**Calculated defect formation energy and maximum gap near the Fermi level of point defects in crystals that contain yttrium**

Calculations with PBE in GPAW 26.7.0 provided the defect formation energy and maximum gap near the Fermi level of 8 point defects in crystals that contain yttrium, which are summarized in the table below.

\begin{tabular}{lrrrr}
\hline
crystal & crystal structure & defect & defect formation energy (eV) & max. gap near the Fermi level (eV) \\
\hline
LuYO3 & R32 & O vacancy (site 2 of 2), cell of 29 atoms & 6.5 & 2.5 \\
YSc2InN4 & C2/m & N vacancy (next to 2 In, 3 Sc and 1 Y), cell of 31 atoms & 2.2 & 0.6 \\
Y3Sc2AlN6 & P2/m & N vacancy (next to 4 Sc and 2 Y), cell of 23 atoms & 3.3 & 0.4 \\
YTaO4 & P2/c & Ta vacancy, cell of 23 atoms & 17.1 & 3.0 \\
YTaSi2O8 & I-4m2 & O vacancy (site 1 of 2), cell of 35 atoms & 5.4 & 1.8 \\
Y2Se3 & – & Se vacancy (6-fold site), sheet, cell of 34 atoms & 1.2 & 1.3 \\
Y2Te2S & – & S-on-Te antisite, sheet, cell of 35 atoms & -1.3 & 0.8 \\
La3YO6 & P3m1 & Cu interstitial, cell of 31 atoms & 4.0 & 1.9 \\
\hline
\end{tabular}

At the upper end of the maximum gap near the Fermi level column stands the Ta vacancy in YTaO4 with 3.0 eV. At the lower end stands the N vacancy in Y3Sc2AlN6 with 0.4 eV. There is a general tendency for the maximum gap near the Fermi level to be larger in crystals whose defect formation energy is higher. Against this trend, the N vacancy in Y3Sc2AlN6 has a higher defect formation energy than the Se vacancy in Y2Se3 (3.3 eV versus 1.2 eV), and still the maximum gap near the Fermi level of the N vacancy in Y3Sc2AlN6 is smaller: 0.4 eV against 1.3 eV. Averaged over the 4 crystals that contain oxygen, the maximum gap near the Fermi level is 2.3 eV. For the remaining crystals the average is 0.8 eV. The defect energies are for neutral defects, with atoms exchanged with the pure elements.